For 16 carbon vacancies, the table gives maximum shift of a host atom, defect formation energy and outward shift of the neighbours. The values come from MACE-MPA-0 calculations that I run in MACE 0.3.16.

```
crystal,crystal structure,defect,max. shift of a host atom (Å),defect formation energy (eV),mean outward shift of neighbours (Å)
Zr4ZnGeC2,P-6m2,"C vacancy, cell of 31 atoms",0.066,2.75,0.1
C,diamond,"C vacancy, cell of 53 atoms",0.158,4.51,0.2
GeSiC2,P6_3mc,"C vacancy (next to 3 Ge and 1 Si), cell of 31 atoms",0.098,1.93,-0.1
Ta4C3,R3m,"C vacancy (site 1 of 3), cell of 27 atoms",0.051,1.35,0.0
TaMoC2,P-6m2,"C vacancy, cell of 35 atoms",0.083,1.27,0.0
Nb3CN2,P-6m2,"C vacancy, cell of 23 atoms",0.048,1.17,0.0
Ti2CN,P4/mmm,"C vacancy, cell of 31 atoms",0.105,0.98,0.1
HfC,I4/mmm,"C vacancy, +0.5% biaxial strain in the (001) plane, cell of 31 atoms",0.100,-0.57,0.1
TaSiC2,P3m1,"C vacancy (site 6 of 6), cell of 35 atoms",0.494,1.29,0.0
Si4GeC3,P-43m,"C vacancy, cell of 31 atoms",0.349,0.05,0.0
HfTa2C3,P-3m1,"C vacancy (next to 6 Ta), cell of 23 atoms",0.046,0.82,0.0
Si3SnPbC3,–,"C vacancy (site 1 of 3), sheet, cell of 31 atoms",0.567,2.99,0.2
MoSi4C5,P3m1,"C vacancy (site 3 of 5), cell of 39 atoms",0.084,3.07,0.0
B4C,R-3m,"C vacancy (2-fold site), cell of 29 atoms",0.195,0.46,0.2
GeSnC2,–,"C vacancy (next to 2 Ge and 1 Sn), sheet, cell of 31 atoms",0.240,-0.50,0.0
Si7Ge2C3,Cm,"C vacancy (site 2 of 3), cell of 35 atoms",0.406,0.39,-0.1
```

The C vacancy in HfC has the lowest defect formation energy, -0.57 eV, and the C vacancy in C the highest, 4.51 eV. Sorting by defect formation energy does not bring the outward shift of the neighbours into any clear order in this set. All defects here are neutral. Their energies assume that atoms are exchanged with the pure elements.